Log entry, films that contain phosphorus: surface energy, density of states near the Fermi level, work function and band gap

For this entry we calculated the surface energy, density of states near the Fermi level, work function and band gap of 10 films that contain phosphorus, using PBE as implemented in the unnamed code.

| crystal | crystal structure | film | surface energy (J/m²) | DOS within 0.2 eV of the Fermi level (states/eV per atom) | work function (eV) | band gap (eV) |
|---|---|---|---|---|---|---|
| Sr2SnBiP2(110) | P4mm | 9.4 Å | 0.36 | 0.417 | 3.64 | 0.000 |
| CoWP(001) | Pnma | 10.1 Å | 2.40 | 0.638 | 4.33 | 0.000 |
| Ru2SbP(010) | Pmn2_1 | 19.4 Å | 1.35 | 0.703 | 4.35 | 0.000 |
| Au2PbP2(110) | Cmcm | 9.5 Å | 0.36 | 0.343 | 4.52 | 0.000 |
| Ta2AsP(100) | Imm2 | 5.1 Å | 2.41 | 0.639 | 4.67 | 0.000 |
| Al2AsP(11-20) | R-3m | 9.1 Å | 0.80 | 0.350 | 4.73 | 0.000 |
| WP(001) | Pnma | 12.5 Å | 2.14 | 0.537 | 4.82 | 0.000 |
| AlIn2SbP2(100) | I4mm | 7.4 Å | 0.32 | 0.337 | 4.88 | 0.000 |
| NiMoP2(10-10) | P6_3/mmc | 8.7 Å | 1.63 | 0.553 | 4.94 | 0.000 |
| NbPS(001) | Immm | 12.0 Å | 1.15 | 0.316 | 5.11 | 0.000 |

Of all the entries, Ta2AsP(100) has the highest surface energy, at 2.41 J/m², and AlIn2SbP2(100) has the lowest, at 0.32 J/m². Where the density of states near the Fermi level is higher, the surface energy is usually higher too. An exception to watch for is Sr2SnBiP2(110). Its density of states near the Fermi level of 0.417 states/eV per atom is above the 0.316 states/eV per atom of NbPS(001), and still its surface energy (0.36 J/m²) is lower than that of NbPS(001) (1.15 J/m²). We see the same kind of break with Ru2SbP(010) and CoWP(001) too. For density of states near the Fermi level, Ru2SbP(010) has 0.703 states/eV per atom and CoWP(001) has 0.638 states/eV per atom, so the density of states near the Fermi level of Ru2SbP(010) is higher. For surface energy, however, Ru2SbP(010) has 1.35 J/m² and CoWP(001) has 2.40 J/m², which means the surface energy of Ru2SbP(010) is lower.